Here you will find 10 films that contain phosphorus, each with its mean nearest-neighbour distance and minimum direct gap as calculated in the unnamed code at the PBEsol level.

| crystal | crystal structure | film | mean nearest-neighbour distance (Å) | minimum direct gap (eV) |
|---|---|---|---|---|
| AlP(110) | zinc blende | 11.6 Å | 2.343 | 1.637 |
| AlIn2P3(010) | Imm2 | 18.2 Å | 2.423 | 1.448 |
| AlInAsP(11-20) | R3m | 16.3 Å | 2.443 | 1.121 |
| In3P2N(11-20) | P3m1 | 5.9 Å | 2.319 | 0.768 |
| Al5SbAs3P(11-20) | R3m | 8.1 Å | 2.432 | 1.135 |
| Ba2Ag2BiP(11-20) | P-6m2 | 4.7 Å | 2.785 | 0.754 |
| Al2InAsP2(11-20) | P3m1 | 10.0 Å | 2.389 | 1.152 |
| Be5Sn5Sb4P6(110) | – | 10 Å, Sb at the surface | 2.278 | 0.586 |
| Ga5AsP4(11-20) | R3m | 3.9 Å | 2.299 | 1.933 |
| In4AsP3(11-20) | P3m1 | 4.2 Å | 2.496 | 1.890 |

Sorting the crystals by minimum direct gap does not bring any clear order into the mean nearest-neighbour distance. The minimum direct gap ranges from 0.586 eV for Be5Sn5Sb4P6(110) up to 1.933 eV for Ga5AsP4(11-20). In3P2N(11-20) and Ba2Ag2BiP(11-20) have nearly the same minimum direct gap (0.768 eV and 0.754 eV) but clearly different mean nearest-neighbour distances (2.319 Å and 2.785 Å). Averaged over the 5 crystals that contain arsenic, the minimum direct gap is 1.446 eV. For the rest it is 1.039 eV.